Results for point defects in crystals that contain beryllium: maximum atomic spin moment and maximum shift of a host atom

We calculated the maximum atomic spin moment and maximum shift of a host atom of 7 point defects in crystals that contain beryllium with PBE. The runs were done in VASP. The table below collects the results.

```
crystal  crystal structure                                                                                              defect  max. spin moment of an atom (μB)  max. shift of a host atom (Å)
ZnBe3O4               Amm2                                                          Be vacancy (site 2 of 2), cell of 31 atoms                               0.3                          0.350
BeCo             CsCl type                                                                        Co vacancy, cell of 31 atoms                               1.1                          0.037
K4BeAsP                R3m                                                                  P-on-Be antisite, cell of 28 atoms                               0.2                          0.395
BeBr2               P3_121                                                                        Br vacancy, cell of 26 atoms                               0.3                          1.638
ZnBeS2                P3m1  Be-on-S antisite (next to 3 Be and 1 Zn), −3% biaxial strain in the (0001) plane, cell of 36 atoms                               0.4                          0.207
MnBe4Ru             P6_3mc                                                                 Be-on-Ru antisite, cell of 36 atoms                               2.7                          0.073
BeCo2O3               Imm2                                                          O vacancy (next to 1 Be), cell of 29 atoms                               2.2                          0.335
```

A larger maximum atomic spin moment usually goes with a smaller maximum shift of a host atom in this set. The Br vacancy in BeBr2 and the P-on-Be antisite in K4BeAsP run against this trend. The Br vacancy in BeBr2 has the larger maximum atomic spin moment (0.3 μB against 0.2 μB). Yet its maximum shift of a host atom is larger (1.638 Å against 0.395 Å). Among these crystals, the maximum atomic spin moment is largest for the Be-on-Ru antisite in MnBe4Ru (2.7 μB). It is smallest for the P-on-Be antisite in K4BeAsP (0.2 μB).